The table below lists the volume per atom and density of 9 elemental crystals, all calculated with PBE+D3(BJ) in the unnamed plane-wave code.

```
crystal  structure  volume per atom (Å³)  density (g/cm³)
Ir             hcp                  14.2             22.5
Pt             bcc                  15.3             21.2
W            Pm-3n                  16.0             19.1
Ga        P6_3/mmc                  18.0              6.4
Ta           Pm-3n                  18.2             16.5
Te             hcp                  29.6              7.2
Ca             hcp                  40.4              1.6
Pb         diamond                  42.2              8.1
Cs        P6_3/mmc                 107.6              2.1
```

Crystals with a higher density mostly have a smaller volume per atom, though not in every case. Compare Pb and Ga: Pb has a density of 8.1 g/cm³ and Ga one of 6.4 g/cm³, so Pb has the higher density. Its volume per atom is larger, though: 42.2 Å³ for Pb, 18.0 Å³ for Ga. Why is Pb denser than Ga when its atoms take up more room? Its atoms are heavier on average, 207 u compared with 70 u. Since density is the mean atomic mass divided by the volume per atom, that is enough to explain it. The largest volume per atom belongs to Cs (107.6 Å³), the smallest to Ir (14.2 Å³).